**Table of mean nearest-neighbour distance, density and formation energy for crystals of space group P6_3/mmc**

MACE-MPA-0 calculations in MACE give the mean nearest-neighbour distance, density and formation energy of the 12 crystals of space group P6_3/mmc listed here.

```
crystal   mean nearest-neighbour distance (Å)  density (g/cm³)  formation energy (eV/atom)
ScInO2                                  2.162            5.386                       −2.59
GeO2                                    1.733            2.712                       −1.69
LiS                                     2.373            1.970                       −0.92
TlCuO2                                  1.961            7.782                       −0.72
LaNiSnH2                                2.006            7.090                       −0.63
VMo3N4                                  2.137            8.445                       −0.52
MnNiSi                                  2.374            6.802                       −0.46
Rh3W                                    2.717           14.196                       −0.27
LiAgSn                                  2.852            6.451                       −0.24
Cr2GeC                                  2.131            7.107                       −0.12
NbCr2                                   2.581            7.726                       −0.03
Mg2Sc                                   3.196            2.197                        0.02
```

The largest mean nearest-neighbour distance in the table belongs to Mg2Sc, 3.196 Å, the smallest to GeO2, 1.733 Å. In most cases, the crystals with the higher formation energy also have the larger mean nearest-neighbour distance. One exception is TlCuO2. Its formation energy is higher than that of ScInO2, −0.72 eV/atom against −2.59 eV/atom, but its mean nearest-neighbour distance is smaller, 1.961 Å against 2.162 Å.